We calculated the ionisation energy, band gap, maximum atomic spin moment and electron affinity of 6 sheets that contain chromium with r2SCAN in VASP. The table collects the results. All crystal structures were relaxed beforehand with rev-vdW-DF2.

| crystal | form | ionisation energy (eV) | band gap (eV) | max. spin moment of an atom (μB) | electron affinity (eV) |
|---|---|---|---|---|---|
| CrPS4 | single layer | 6.113 | 1.3 | 3.0 | 4.8 |
| CrBr3 | 2 layers | 6.898 | 2.0 | 3.0 | 4.9 |
| CrSBr | 2 layers | 6.393 | 0.9 | 3.1 | 5.5 |
| CrAgP2Se6 | single layer | 5.677 | 1.1 | 3.1 | 4.6 |
| CrSiTe3 | single layer | 5.151 | 0.8 | 3.3 | 4.3 |
| CrGeTe3 | 2 layers | 5.174 | 0.6 | 3.3 | 4.6 |

Crystals with a larger band gap tend to have a smaller maximum atomic spin moment.